## Computed values of minimum direct gaps for crystals of space group R3m

For this report I calculated the minimum direct gaps of 12 crystals of space group R3m with r2SCAN, using the unnamed plane-wave code, and the results are collected in the table. For the geometry of each crystal I used structures relaxed earlier with PBEsol. I did not calculate the mean atomic mass, since it can be worked out from the chemical formula alone.

```
crystal     mean atomic mass (u)  minimum direct gap (eV)
SiGe                          50                      1.0
In5As3P2                      86                      0.4
Zr2AuIrSn2                   135                      1.6
LaYO2F2                       50                      5.0
Mg2Zn3S5                      41                      3.0
Mg5Zn3Se8                     59                      1.0
GaIn4P5                       68                      0.9
Mg5Zn3S8                      36                      1.8
In2AsP                        84                      0.5
Mg5Zn3O8                      28                      3.1
AlInAs2                       73                      1.1
Ga3AlAs4                      67                      1.2
```

There is a rough trend in the table. The crystals with a larger minimum direct gap usually have a lower mean atomic mass. An example that breaks the pattern is Zr2AuIrSn2 compared with GaIn4P5. Its minimum direct gap (1.6 eV) is larger than that of GaIn4P5 (0.9 eV), and still its mean atomic mass (135 u) is higher than the 68 u of GaIn4P5. The comparison of LaYO2F2 with Mg5Zn3S8 breaks the tendency too: LaYO2F2 has a larger minimum direct gap, 5.0 eV rather than 1.8 eV, but a mean atomic mass that is higher, 50 u rather than 36 u. The mean minimum direct gap is 0.6 eV among the 3 crystals that contain phosphorus and 2.1 eV among those that do not. The crystals Mg5Zn3O8 3.1 eV, Mg5Zn3S8 1.8 eV, Mg5Zn3Se8 1.0 eV differ only in one element, which moves down a group. Along this series the minimum direct gap decreases every time. I found the largest minimum direct gap for LaYO2F2, at 5.0 eV, while the smallest belongs to In5As3P2, at 0.4 eV.